The table lists 13 films that contain silicon with their band gap, electron affinity and ionisation energy. All values were calculated with WC in GPAW. The structures used here come from an earlier relaxation with r2SCAN.

| crystal | crystal structure | film | band gap (eV) | electron affinity (eV) | ionisation energy (eV) |
|---|---|---|---|---|---|
| SiGeO4(100) | Cmmm | 6.1 Å | 3.3 | 4.87 | 8.135 |
| SiO2(0001) | P3_221 | 5.5 Å | 3.8 | 4.25 | 8.027 |
| Al2SiGeO7(010) | Cm | 11.8 Å | 3.0 | 4.08 | 7.064 |
| SnSiO4(010) | P2_12_12 | 9.8 Å | 1.8 | 5.15 | 6.904 |
| LiSi2N3(110) | Cmc2_1 | 13.8 Å | 3.7 | 1.76 | 5.467 |
| BeSiAs2(110) | I-42d | 11.3 Å | 0.4 | 4.76 | 5.194 |
| CdSiTeC(11-20) | R3m | 7.8 Å | 0.7 | 4.39 | 5.101 |
| SiC(10-10) | wurtzite | 8.0 Å, H-capped | 2.9 | 2.09 | 4.946 |
| Si3GeSn2(11-20) | P3m1 | 4.1 Å, H-capped | 2.0 | 2.96 | 4.932 |
| SiGe(010) | Cm | 7.9 Å, H-capped | 1.2 | 3.29 | 4.447 |
| Si4GeSn(010) | Imm2 | 18.0 Å, H-capped | 0.3 | 3.76 | 4.082 |
| Mg2Si(110) | antifluorite | 9.0 Å | 0.5 | 3.36 | 3.831 |
| HfSiC2(11-20) | P3m1 | 6.7 Å | 1.1 | 2.66 | 3.799 |

SiGeO4(100) has the highest ionisation energy in the table, 8.135 eV. HfSiC2(11-20) has the lowest, 3.799 eV. In most cases, a crystal with a higher ionisation energy also has a larger band gap. This is a tendency, not a law.

SiGe(010) and BeSiAs2(110) are a counterexample. With 5.194 eV against 4.447 eV, BeSiAs2(110) has the higher ionisation energy. But its band gap is smaller: 0.4 eV, against 1.2 eV for SiGe(010). Group the crystals that contain oxygen. There are 4 of them, with a mean ionisation energy of 7.532 eV. The others average 4.644 eV.